**Computed formation energy, mean nearest-neighbour distance and density of states near the Fermi level of crystals of three elements**

For 14 crystals of three elements, the table gives the formation energy, mean nearest-neighbour distance and density of states near the Fermi level calculated with revPBE+D3(BJ) in CP2K. The mean atomic mass is not a calculated result but follows from the formula.

| crystal | structure | formation energy (eV/atom) | mean atomic mass (u) | mean nearest-neighbour distance (Å) | DOS within 0.2 eV of the Fermi level (states/eV per atom) |
|---|---|---|---|---|---|
| SiPbAs2 | R3m | 0.2058 | 96 | 2.443 | 0.16 |
| GePbAs2 | R3m | 0.1962 | 107 | 2.514 | 0.16 |
| AuBiS2 | P3m1 | 0.0102 | 118 | 2.587 | 0.28 |
| CaAl2Ge2 | P-3m1 | -0.3986 | 48 | 2.608 | 0.11 |
| In2SbP | R3m | -0.0426 | 96 | 2.622 | 0.05 |
| MgHgS2 | P4/mmm | -0.8886 | 72 | 2.671 | 0.21 |
| CuAuSb2 | P-3m1 | 0.0347 | 126 | 2.682 | 0.42 |
| AuBiSe2 | P3m1 | 0.1098 | 141 | 2.716 | 0.32 |
| MgSnS2 | P4/mmm | -1.0332 | 52 | 2.746 | 0.06 |
| AgBiSe2 | P4/mmm | -0.1651 | 119 | 2.841 | 0.27 |
| InPbS2 | P4/mmm | -0.5938 | 97 | 2.881 | 0.29 |
| InPbSe2 | P4/mmm | -0.4718 | 120 | 2.984 | 0.32 |
| BaSbBr | Fmmm | -1.3521 | 113 | 3.105 | 0.60 |
| InPbTe2 | P4/mmm | -0.3051 | 144 | 3.151 | 0.40 |

Where the mean atomic mass is higher, the density of states near the Fermi level tends to be higher too. AuBiSe2 and BaSbBr go against this tendency. The mean atomic mass of AuBiSe2 is higher (141 u against 113 u), but its density of states near the Fermi level is lower (0.32 states/eV per atom against 0.60 states/eV per atom). With 0.60 states/eV per atom, BaSbBr has the highest density of states near the Fermi level listed, while In2SbP has the lowest at 0.05 states/eV per atom. For In2SbP, mean atomic mass is 96 u and density of states near the Fermi level is 0.05 states/eV per atom. For InPbS2, mean atomic mass is nearly the same at 97 u, while density of states near the Fermi level is clearly different at 0.29 states/eV per atom. The series InPbS2 0.29 states/eV per atom, InPbSe2 0.32 states/eV per atom, InPbTe2 0.40 states/eV per atom changes one element down a group, and each step raises the density of states near the Fermi level.